**Calculated distance to the site's neighbours, substitution energy and change in volume per atom of bromine-doped crystals that contain sulfur**

We calculated the distance to the site's neighbours, substitution energy and change in volume per atom of 14 bromine-doped crystals that contain sulfur with PBE, using VASP 6.6.1, and collected the results in the table below.

| crystal | crystal structure | defect | mean distance to neighbours (Å) | substitution energy (eV) | change in volume (%) |
|---|---|---|---|---|---|
| Cu3AuSO | R3m | Br-doped, cell of 24 atoms | 2.5462 | 1.21 | -2.85 |
| HfSeS | R3m | Br-doped, cell of 24 atoms | 2.8081 | -0.13 | -0.44 |
| Zn4TeS3 | P-43m | Br-doped, cell of 32 atoms | 2.7124 | 0.43 | 0.22 |
| Hf2S | Cmcm | Br-doped, −0.75% biaxial strain in the (11-20) plane, cell of 24 atoms | 2.7203 | 2.60 | 0.46 |
| BaSeS | Cc | Br-doped, cell of 24 atoms | 2.9531 | -0.57 | 1.07 |
| Pt3Bi2S2 | I2_13 | Br-doped, cell of 28 atoms | 2.5612 | 0.93 | 1.60 |
| Hf2CS | R-3m | Br-doped, cell of 28 atoms | 2.8013 | 2.33 | 1.73 |
| Cd3SeS2 | P3m1 | Br-doped, cell of 36 atoms | 2.9246 | 0.46 | 1.85 |
| Mg2SeS | P3m1 | Br-doped, cell of 32 atoms | 2.7768 | 1.66 | 1.89 |
| NaS | P6_3/mmc | Br-doped, cell of 32 atoms | 2.9023 | -0.47 | 2.13 |
| NiPS | P2_13 | Br-doped, cell of 24 atoms | 2.4574 | 1.26 | 2.50 |
| Cd4Se3S | P-43m | Br-doped, cell of 32 atoms | 2.9590 | 0.27 | 2.85 |
| ZnS | wurtzite | Br-doped, cell of 36 atoms | 2.6803 | 1.92 | 2.92 |
| Zn3Cd2SeS4 | R3m | Br-doped, cell of 30 atoms | 2.7545 | 1.19 | 3.45 |

Of all the crystals listed, Br-doped Zn3Cd2SeS4 has the largest change in volume per atom at 3.45 %, while Br-doped Cu3AuSO has the smallest at -2.85 %. For this set of crystals, knowing the substitution energy tells us little about the change in volume per atom. If we take only the 3 crystals that contain cadmium, the mean change in volume per atom is 2.72 %. For the rest it is 1.02 %. A good pair to compare is Br-doped Cu3AuSO and Br-doped Zn3Cd2SeS4. Their substitution energies are close, at 1.21 eV and 1.19 eV, while their changes in volume per atom are well apart, at -2.85 % and 3.45 %. All defects here are neutral. Their energies assume atoms are exchanged with the pure elements.